This entry collects change in volume per atom, maximum atomic spin moment and distance to the site's neighbours for 10 point defects in crystals that contain oxygen. The values come from PBEsol calculations carried out in VASP 6.6.1.

```
crystal    crystal structure                      defect  change in volume (%)  max. spin moment of an atom (μB)  mean distance to neighbours (Å)
EuTiO3                I4/mcm                     16.7% N                -0.446                              6.30                             1.92
Mg2Zn3O5                 R3m                    11.1% Mn                 0.541                              4.26                             2.02
MgCr2O4               spinel                      25% Mn                 0.828                              3.68                             2.02
CdTiO3                   R-3                     8.33% N                 0.813                              0.47                             1.98
WMoO6                   P4mm                     8.33% N                 0.763                              0.39                             1.81
SnSiO4                C222_1                     6.25% P                 5.255                              0.37                             2.24
HfGeO4                I4_1/a  Sb-doped, cell of 24 atoms                 3.885                              0.25                             2.01
CO2                 P4_12_12                      25% Sb                31.031                              0.22                             2.04
SiO2                   I-4m2                      10% Ag                 0.104                              0.14                             1.96
Sr2TiRuO6             P4/mmm                     16.7% N                 0.041                              0.08                             1.89
```

The maximum atomic spin moment ranges from 0.08 μB for Sr2TiRuO6 with 16.7% N to 6.30 μB for EuTiO3 with 16.7% N. Knowing the change in volume per atom of a crystal in this set gives little indication of its maximum atomic spin moment. The change in volume per atom of MgCr2O4 with 25% Mn, 0.828 %, is close to that of CdTiO3 with 8.33% N, 0.813 %. Their maximum atomic spin moment, however, is quite different, at 3.68 μB and 0.47 μB.